For 13 crystals of 5 elements, the density and effective electron mass were calculated with PBEsol, using SIESTA, and are collected in the following table.

```
crystal              density (g/cm³)  electron mass (mₑ)
BaTaAlPbO6 (F-43m)              8.74                0.41
Ba2SrHfTi2O9 (Cmmm)             6.67                0.61
Ba2CaZr2HfO9 (Amm2)             6.35                0.55
Ba2SrZr2SnO9 (Cmmm)             6.25                0.72
Zn2Cd2HgSe4S (Cm)               5.83                0.06
YScAlGaN4 (Cm)                  5.36                0.39
MgZn2HgSe2S2 (Ima2)             5.09                0.11
Zn5CdTeSeS4 (Cm)                4.77                0.13
Al2Ga3Sb3AsP (Cm)               4.70                0.06
Mg2Sc2AlGaO8 (Pm)               3.88                0.44
SnH5CI3N2 (Amm2)                3.66                0.22
Na6Se2ClO8F (Fm-3m)             2.81                0.61
KCaCO3F (P-6m2)                 2.67                0.60
```

For the 7 crystals that contain oxygen, the mean effective electron mass is 0.56 mₑ. For the remaining ones, it is 0.16 mₑ. No clear tendency is found when the effective electron mass is compared with the density in this set.